This table gives elastic constant C11 and bulk modulus for 14 crystals of space group P3m1. The values are not measured. They were calculated with LDA, using CP2K 2026.2. The mean atomic mass follows from the chemical formula alone, so it is not a calculated result.

\begin{tabular}{lrrr}
\hline
crystal & mean atomic mass (u) & C11 (GPa) & bulk modulus (GPa) \\
\hline
AgSbI4 & 123 & 40.0 & 35 \\
Hg4TeSe3 & 146 & 72.3 & 53 \\
ZnCdTeSe & 96 & 84.3 & 55 \\
Cd2HgS3 & 87 & 94.6 & 65 \\
Al4TeSeS2 & 47 & 101.4 & 33 \\
GaIn2BiP2 & 95 & 108.0 & 61 \\
In3AsPN & 77 & 114.2 & 76 \\
AlGaSbP & 62 & 114.3 & 66 \\
Al2InAs3 & 66 & 124.3 & 69 \\
AlIn2AsP2 & 66 & 124.9 & 71 \\
Ge2Se3S & 69 & 128.7 & 41 \\
GaBSb2 & 81 & 132.6 & 74 \\
Ga3SbP2 & 65 & 132.7 & 73 \\
Ge3C & 57 & 168.9 & 105 \\
\hline
\end{tabular}

The table shows a tendency for the elastic constant C11 to increase with the bulk modulus. Some crystals do not fit this tendency. Compare Cd2HgS3 and Ge2Se3S. Cd2HgS3 has the higher bulk modulus, 65 GPa against 41 GPa. Its elastic constant C11, however, is lower: 94.6 GPa against 128.7 GPa. Averaged over the 4 crystals that contain selenium, the bulk modulus is 46 GPa. Averaged over the rest, it is 70 GPa. The highest bulk modulus in the table belongs to Ge3C (105 GPa), and the lowest to Al4TeSeS2 (33 GPa).